Elastic constant C44, elastic constant C13, longitudinal speed of sound and density of crystals of three elements

Using UPET 0.3.1 with PET-MAD-S 1.6+D3(BJ), we computed the elastic constant C44, elastic constant C13, longitudinal speed of sound and density of 15 crystals of three elements, and the table reports the results.

```
crystal   structure  C44 (GPa)  C13 (GPa)  longitudinal speed of sound (km/s)  density (g/cm³)
Hg3SeS2          R3        9.8         40                                 3.0            7.676
NaHgSb     P6_3/mmc        7.9          9                                 2.8            6.685
KHgSb      P6_3/mmc       12.8         11                                 2.9            6.057
Sc2InN3       P-3m1      113.6         94                                 8.0            5.910
GaAgSe2       I-42d       19.4         48                                 3.7            5.707
GaCuSe2       I-42d       38.6         56                                 4.3            5.626
Sc2GaN3       P-3m1      111.6        106                                 8.7            5.310
Cd2SeS        P-4m2       21.1         51                                 3.8            5.240
Y4As2Se3      P-6m2       18.9         25                                 4.5            4.965
ZrSiC2          R3m       26.6         97                                 7.3            4.486
Si4GeC5       I-4m2      228.1        128                                10.6            3.858
CsKF2        P4/mmm        1.9          9                                 3.1            3.758
B2PN          P-4m2      244.4        139                                12.6            3.243
Ca2NF         P-3m1       16.0         20                                 6.2            3.069
KNaSe        P4/nmm        9.2         13                                 3.8            2.565
```

In general, the elastic constant C44 is higher where the longitudinal speed of sound is higher, with some exceptions. An example that departs from the trend is Ca2NF. Its longitudinal speed of sound of 6.2 km/s lies above the 3.8 km/s of Cd2SeS, yet its elastic constant C44 is lower: 16.0 GPa against 21.1 GPa. A mean longitudinal speed of sound of 8.9 km/s is found for the 4 crystals that contain nitrogen, compared with 4.5 km/s for the rest. Of all entries, B2PN shows the highest longitudinal speed of sound and NaHgSb the lowest, at 12.6 km/s and 2.8 km/s respectively.